### Debye temperature, elastic constant C13 and density for a set of crystals of space group I4/mmm

Here are 16 crystals of space group I4/mmm with their Debye temperature, elastic constant C13 and density. None of these numbers were measured. They come from SevenNet-l3i5 calculations run in SevenNet. The mean atomic mass is simply worked out from the chemical formula, not from the calculations.

| crystal | elastic Debye temperature (K) | C13 (GPa) | density (g/cm³) | mean atomic mass (u) |
|---|---|---|---|---|
| Sc4AlN5 | 854.89 | 122.3 | 4.2 | 27.7 |
| Zn2CuO3 | 424.81 | 154.8 | 6.8 | 40.4 |
| Sr2Ti2P2OF2 | 391.27 | 47.5 | 4.1 | 43.0 |
| Ni2RuSi6 | 318.30 | 170.4 | 5.1 | 43.0 |
| Al2Co2Cu | 414.62 | 144.9 | 6.3 | 47.1 |
| HfCr2CN2 | 602.12 | 131.8 | 8.7 | 53.8 |
| Fe2CoNi | 435.60 | 182.8 | 8.7 | 57.3 |
| Zr4TaC5 | 625.97 | 103.9 | 7.9 | 60.6 |
| Cs2CdF4 | 198.70 | 19.6 | 4.8 | 64.9 |
| Zr2HfCN2 | 562.06 | 133.0 | 8.9 | 66.8 |
| Co4NiGe10 | 229.08 | 105.1 | 7.6 | 68.0 |
| Al2Co2Pt | 354.32 | 170.2 | 9.8 | 73.4 |
| Cs2AuF4 | 143.68 | 21.1 | 5.7 | 77.0 |
| ZrW2Si2 | 297.52 | 131.7 | 9.9 | 103.0 |
| Ag8Sn | 154.12 | 75.1 | 9.7 | 109.1 |
| Sn | 71.34 | 43.1 | 7.0 | 118.7 |

The Debye temperature and the mean atomic mass tend to move in opposite directions. Where the Debye temperature is higher, the mean atomic mass is usually lower. The tendency does not hold for Zr2HfCN2 and Ni2RuSi6. With 562.06 K against 318.30 K, Zr2HfCN2 has the higher Debye temperature, but with 66.8 u against 43.0 u, its mean atomic mass is higher.

At the top for Debye temperature stands Sc4AlN5, with 854.89 K. At the bottom stands Sn, with 71.34 K. 3 crystals in the table contain nitrogen. Their mean Debye temperature is 673.02 K. For the rest, it is 312.26 K.